The table lists the density of states near the Fermi level and outward shift of the neighbours of 11 point defects in crystals that contain nitrogen, calculated with PBEsol in VASP 6.6.1.

| crystal | crystal structure | defect | DOS within 0.4 eV of the Fermi level (states/eV per atom) | mean outward shift of neighbours (Å) |
|---|---|---|---|---|
| Ti2N | I4_1/amd | N vacancy, cell of 29 atoms | 0.585 | 0.02 |
| VMoN2 | P-6m2 | V vacancy, cell of 31 atoms | 0.484 | 0.04 |
| MoN | WC type | Mo vacancy, cell of 35 atoms | 0.452 | 0.06 |
| TaW2N3 | R32 | N vacancy, cell of 23 atoms | 0.360 | -0.01 |
| Zr3HfN4 | Pm-3m | Zr vacancy, cell of 31 atoms | 0.310 | 0.05 |
| HfTi3C2N2 | P4/mmm | Hf-on-Ti antisite (next to 4 C and 2 N), cell of 32 atoms | 0.296 | 0.04 |
| ZrHfN2 | P4/mmm | Hf vacancy, cell of 31 atoms | 0.295 | 0.07 |
| ZrHfCN | P3m1 | C vacancy, cell of 35 atoms | 0.286 | 0.08 |
| Ta3WN4 | P-6m2 | Ta-on-W antisite, cell of 32 atoms | 0.217 | 0.00 |
| TaN | WC type | N vacancy, cell of 35 atoms | 0.215 | 0.01 |
| AlGaAsN | P3m1 | Ga-on-Al antisite (next to 4 N), cell of 32 atoms | 0.105 | 0.08 |

The table shows no clear relation between the density of states near the Fermi level and the outward shift of the neighbours. The N vacancy in Ti2N shows the highest density of states near the Fermi level in the table (0.585 states/eV per atom), while the Ga-on-Al antisite in AlGaAsN shows the lowest density of states near the Fermi level (0.105 states/eV per atom).